The following table gives calculated values for the band gaps of 11 crystals of space group I4/mmm that contain oxygen. The calculations were carried out in FLEUR MaX-R8.1 with PBE. Before these calculations were made, the structures were relaxed with LDA. Only the mean atomic mass is not a calculated quantity here, as it follows from the formula.

| crystal | band gap (eV) | mean atomic mass (u) |
|---|---|---|
| Sr2CuO4 | 0.000 | 43.25 |
| Ca2CuCl2O2 | 0.000 | 35.23 |
| Eu2TiO4 | 0.000 | 59.40 |
| TiPb2O4 | 1.260 | 75.18 |
| TiO2 | 1.613 | 26.62 |
| Ba2TiO4 | 1.821 | 55.22 |
| Sr2LiLaTi4O12 | 2.005 | 35.23 |
| LiLaTi4Pb2O12 | 2.016 | 47.19 |
| Sr2TiO4 | 2.096 | 41.01 |
| GeO2 | 2.601 | 34.88 |
| Ba2ScGaO4F2 | 3.708 | 49.13 |

The mean atomic mass does not follow the band gap in any clear way here.